Below you will find volume per atom, Fermi velocity and formation energy of 7 crystals that contain germanium. The numbers come from LDA calculations run in GPAW.

```json
[
  {"crystal": "Ge2Sn", "structure": "antifluorite", "volume per atom (Å³)": 24.04, "mean Fermi velocity (×10⁵ m/s)": 9.7, "formation energy (eV/atom)": 0.364},
  {"crystal": "PtGe", "structure": "zinc blende", "volume per atom (Å³)": 20.80, "mean Fermi velocity (×10⁵ m/s)": 9.6, "formation energy (eV/atom)": -0.118},
  {"crystal": "ZrHfGe2", "structure": "P4/mmm", "volume per atom (Å³)": 19.07, "mean Fermi velocity (×10⁵ m/s)": 4.3, "formation energy (eV/atom)": -0.755},
  {"crystal": "GaSiGe2", "structure": "P2", "volume per atom (Å³)": 17.11, "mean Fermi velocity (×10⁵ m/s)": 10.6, "formation energy (eV/atom)": 0.179},
  {"crystal": "TaRuGe", "structure": "P-6m2", "volume per atom (Å³)": 14.74, "mean Fermi velocity (×10⁵ m/s)": 6.0, "formation energy (eV/atom)": -0.384},
  {"crystal": "RuMoGe", "structure": "P-6m2", "volume per atom (Å³)": 13.99, "mean Fermi velocity (×10⁵ m/s)": 5.3, "formation energy (eV/atom)": -0.194},
  {"crystal": "VSiGe", "structure": "I4mm", "volume per atom (Å³)": 13.13, "mean Fermi velocity (×10⁵ m/s)": 4.9, "formation energy (eV/atom)": -0.331}
]
```

In most cases a higher Fermi velocity goes along with a higher formation energy. Compare GaSiGe2 with Ge2Sn: GaSiGe2 has the higher Fermi velocity, 10.6 ×10⁵ m/s against 9.7 ×10⁵ m/s, and still its formation energy is lower, 0.179 eV/atom against 0.364 eV/atom.